This table holds calculated density and volume per atom for 12 crystals that contain nitrogen. The method is PBEsol, the unnamed program. The formula alone fixes the mean atomic mass, so it is not a result of the calculations.

\begin{tabular}{lrrrr}
\hline
crystal & structure & density (g/cm³) & volume per atom (Å³) & mean atomic mass (u) \\
\hline
BN & P4/mmm & 2.2 & 9.4 & 12.41 \\
AlN & P1 & 3.3 & 10.5 & 20.49 \\
ScAl3N4 & P-1 & 3.6 & 10.6 & 22.74 \\
ZrN & zinc blende & 5.9 & 14.9 & 52.62 \\
ZnSnN2 & P-4m2 & 6.6 & 13.4 & 53.03 \\
GaIn3N4 & I-43m & 8.0 & 12.3 & 58.78 \\
Ca3BiN & Pm-3m & 5.0 & 22.7 & 68.64 \\
Ga2SbN & P3m1 & 6.2 & 18.5 & 68.80 \\
LuN & rock salt & 12.1 & 13.0 & 94.49 \\
Ta8N7 & Fm-3m & 15.5 & 11.0 & 103.04 \\
Ta4N3 & I4/mmm & 15.7 & 11.6 & 109.40 \\
Ta2N & CdI2 type & 15.7 & 13.3 & 125.30 \\
\hline
\end{tabular}

Mean atomic mass and density tend to rise together, with a higher mean atomic mass mostly paired with a higher density. One exception is Ca3BiN. Its mean atomic mass is higher than that of ZnSnN2, 68.64 u against 53.03 u, but its density is lower, 5.0 g/cm³ against 6.6 g/cm³. Density equals mean atomic mass divided by volume per atom. The atoms of Ca3BiN are heavier than those of ZnSnN2, but the volume per atom is larger still (22.7 Å³ against 13.4 Å³), so Ca3BiN is less dense.